For 11 point defects in crystals that contain germanium, we calculated the distance to the site's neighbours and change in volume per atom with GFN1-xTB, using tblite. The results are collected in the table that follows.

| crystal | crystal structure | defect | mean distance to neighbours (Å) | change in volume (%) |
|---|---|---|---|---|
| Si5Ge3 | R3m | Ga-doped, cell of 32 atoms | 2.508 | 1.151 |
| SiGe6C | P3m1 | Sn-doped, cell of 32 atoms | 2.579 | 0.790 |
| Si3Ge7 | R3m | Al-doped, cell of 40 atoms | 2.508 | 0.525 |
| SiGeSn2 | P-4m2 | As-doped, cell of 32 atoms | 2.665 | 0.436 |
| SiGe5Sn2 | P3m1 | 12.5% Sb | 2.655 | 0.164 |
| Ge3Sn | P3m1 | 11.1% Sb | 2.641 | 0.101 |
| Si2Ge3Sn | I-4m2 | Sb-doped, cell of 30 atoms | 2.642 | -0.025 |
| SiGe2Sn | P-4m2 | Ga-doped, cell of 32 atoms | 2.519 | -0.401 |
| Ge | diamond | 3.12% As | 2.563 | -0.449 |
| Si3Ge4Sn | Pmm2 | 25% As | 2.550 | -1.181 |
| SiGeSn | P3m1 | 25% Ga | 2.549 | -1.407 |

In this table, the distance to the site's neighbours and the change in volume per atom show no clear relation to each other. Of the crystals in the table, 7 contain tin. Their mean change in volume per atom is -0.330 %, against 0.504 % for the others. Of all the crystals in the table, Ga-doped Si5Ge3 has the largest change in volume per atom, at 1.151 %, and SiGeSn with 25% Ga has the smallest, at -1.407 %.